Notes on films that contain copper: surface energy and density of states near the Fermi level

This table lists the surface energy and density of states near the Fermi level of 11 films that contain copper. All values were calculated with PBE in VASP.

```
crystal,crystal structure,film,surface energy (J/m²),DOS within 0.2 eV of the Fermi level (states/eV per atom)
AlCu(100),C2/m,13.9 Å,1.3,0.278
Al2Cu2Pt(001),C2/m,8.9 Å,1.4,0.322
CuBi(11-20),NiAs type,4.4 Å,0.4,0.323
Al5Cu3Rh2(010),Cm,8.2 Å,1.5,0.397
Al2NiCu(010),Cm,8.7 Å,1.7,0.406
Al2CuIr(110),Cmme,4.3 Å,1.6,0.585
GaCoCuAs(010),Pmn2_1,11.5 Å,1.5,0.618
TiZnNiCu(110),P4mm,8.6 Å,1.3,0.765
La2InCu2(101),P4/mbm,5.3 Å,0.9,0.901
AlCoCu(110),half-Heusler,3.9 Å,1.2,0.967
CuPt(11-20),R-3m,4.1 Å,1.9,1.284
```

Knowing the surface energy of a crystal in this table does not tell you much about its density of states near the Fermi level. Among the crystals that contain aluminium, 6 in all, the mean density of states near the Fermi level is 0.492 states/eV per atom. Among the others it is 0.778 states/eV per atom.